For this sheet I ran PET-OMat-S calculations in UPET on 17 crystals that contain nickel. The table gives the resulting volume per atom and density. I obtained the mean atomic mass from the formula of each crystal, not from the calculations.

| crystal | structure | mean atomic mass (u) | volume per atom (Å³) | density (g/cm³) |
|---|---|---|---|---|
| Fe2Co3Ni3 | Pmmm | 58 | 11.0 | 8.769 |
| Ni3Cu5Pt2 | C2/m | 88 | 12.3 | 11.945 |
| Co3Ni3Sb2 | P4mm | 75 | 12.7 | 9.719 |
| NiCu2Ag | F-43m | 73 | 13.0 | 9.355 |
| CoNiPd2 | Pmm2 | 83 | 13.2 | 10.360 |
| SrLaNiO4 | Cmcm | 50 | 13.3 | 6.218 |
| Mn3Ni2Pd | P2/m | 65 | 13.3 | 8.062 |
| NiRuSi | half-Heusler | 63 | 14.0 | 7.440 |
| Ga4Ni3 | C2/m | 65 | 14.6 | 7.387 |
| MgNi2Sn | Heusler | 65 | 14.6 | 7.381 |
| Ni3Pd3Sn2 | Pmm2 | 92 | 14.8 | 10.248 |
| Ni4AgAuSn2 | R3m | 97 | 15.1 | 10.689 |
| Ti2NiSi6 | I4/mmm | 36 | 15.3 | 3.896 |
| Ti2FeNiSn2 | P-4m2 | 75 | 17.8 | 6.960 |
| LiZr2InNi | Cmmm | 73 | 18.6 | 6.472 |
| In3NiPd | P3m1 | 102 | 19.5 | 8.681 |
| BaNiS3 | P6_3/mmc | 58 | 22.0 | 4.421 |

The density is highest for Ni3Cu5Pt2, with 11.945 g/cm³, and lowest for Ti2NiSi6, with 3.896 g/cm³. Crystals with a higher density mostly have a higher mean atomic mass as well. Not every pair follows this. For Fe2Co3Ni3 the density is 8.769 g/cm³ and for Ti2FeNiSn2 it is 6.960 g/cm³, so Fe2Co3Ni3 has the higher density, yet the mean atomic mass of Fe2Co3Ni3, 58 u, is lower than that of Ti2FeNiSn2, 75 u. Although the atoms of Ti2FeNiSn2 are heavier, Ti2FeNiSn2 is the less dense of the two. The reason is its larger volume per atom, 17.8 Å³ compared with 11.0 Å³ for Fe2Co3Ni3. Although Fe2Co3Ni3 and In3NiPd have nearly equal densities, 8.769 g/cm³ and 8.681 g/cm³, their mean atomic masses of 58 u and 102 u are clearly different.